Computed mean nearest-neighbour distance, minimum optical phonon frequency and maximum zone-centre phonon frequency without LO shift for crystals that contain aluminium

This table gives the mean nearest-neighbour distance, minimum optical phonon frequency and maximum zone-centre phonon frequency without LO shift of 14 crystals that contain aluminium. All values were calculated with PBEsol using VASP.

```
crystal     structure  mean nearest-neighbour distance (Å)  min. optical phonon at Γ (cm⁻¹)  max. phonon at Γ, no LO shift (cm⁻¹)
CaLaTiAlO6      F-43m                               2.0420                           -180.3                                 840.5
AlAg             P2/m                               2.7407                             67.8                                 268.6
AlGa3P4          Amm2                               2.3566                             74.0                                 437.8
Al5RhW2        P4/mmm                               2.6908                             82.2                                 372.5
SrAlGa          P-6m2                               2.8331                             92.4                                 297.1
Ti2TaAl5       P4/mmm                               2.7633                            104.5                                 336.7
SrAl2Si2        P-3m1                               2.6440                            107.3                                 368.3
Al4As3N         I-42m                               2.1370                            108.6                                 573.5
Al2NiPt        P4/mmm                               2.5345                            111.1                                 385.0
Al3S4           Fd-3m                               2.3300                            124.9                                 396.8
Ti2AlGa          Cmmm                               2.7731                            125.6                                 346.1
Sc5AlN6         P-6m2                               2.0995                            140.2                                 768.7
Al2Pt       CdI2 type                               2.6016                            142.2                                 386.0
ScAl3O6            R3                               1.8875                            241.2                                 709.6
```

In this set, the mean nearest-neighbour distance is largest for SrAlGa and smallest for ScAl3O6. There is a general tendency for the maximum zone-centre phonon frequency without LO shift to be lower when the mean nearest-neighbour distance is larger. For Ti2AlGa and AlAg, the trend is reversed: Ti2AlGa has the larger mean nearest-neighbour distance of the two (2.7731 Å and 2.7407 Å), but the maximum zone-centre phonon frequency without LO shift of Ti2AlGa (346.1 cm⁻¹) is higher than that of AlAg (268.6 cm⁻¹).

Negative entries in the phonon table stand for imaginary frequencies. Where one appears, I take it to mean that the structure is not stable as given.